Crystals that contain iridium: volume per atom, formation energy and net spin moment per atom

The volume per atom, formation energy and net spin moment per atom below are computed values. We got them with PBE in Quantum ESPRESSO, for 11 crystals that contain iridium. Don't count the mean atomic mass as a result. It comes from the formula alone.

| crystal | volume per atom (Å³) | formation energy (eV/atom) | mean atomic mass (u) | net moment per atom (μB) |
|---|---|---|---|---|
| PtIrO4 (Cmmm) | 11.12 | -0.597 | 75 | 0.044 |
| Al3CoNiIr (P4mm) | 12.55 | -0.699 | 65 | 0.095 |
| SrIrO3 (Cmcm) | 12.60 | -1.627 | 66 | 0.097 |
| Li4IrRuO6 (C2) | 9.21 | -1.462 | 35 | 0.249 |
| Na4IrRuO6 (C2) | 11.63 | -1.256 | 40 | 0.250 |
| Mn6FeIrN2 (Fm-3m) | 10.46 | -0.145 | 61 | 0.491 |
| CoRh2Ir (Pmm2) | 13.64 | 0.021 | 114 | 0.740 |
| Co2AgIr (P3m1) | 13.69 | 0.212 | 104 | 0.950 |
| Co2Ir (CdI2 type) | 12.47 | 0.068 | 103 | 1.270 |
| Co7Ir3 (P3m1) | 12.31 | 0.051 | 99 | 1.292 |
| Co5Ir (Amm2) | 11.61 | 0.020 | 81 | 1.444 |

Which crystal has the largest volume per atom? That's Co2AgIr, at 13.69 Å³. The smallest belongs to Li4IrRuO6, at 9.21 Å³. Now compare the volume per atom with the mean atomic mass. A larger volume per atom mostly comes with a higher mean atomic mass. The trend isn't perfect. Compare Al3CoNiIr with Co5Ir. Volume per atom: 12.55 Å³ and 11.61 Å³. Mean atomic mass: 65 u and 81 u. So Al3CoNiIr has the larger volume per atom, but its mean atomic mass is lower. Here's another one. SrIrO3 has the larger volume per atom, 12.60 Å³ against 12.31 Å³ for Co7Ir3. But its mean atomic mass is lower: 66 u against 99 u. Al3CoNiIr and Co2Ir have nearly equal volumes per atom, 12.55 Å³ and 12.47 Å³. Their mean atomic masses differ clearly, 65 u and 103 u. Measured volumes are usually slightly smaller than those from PBE. So the PBE densities are slightly too low.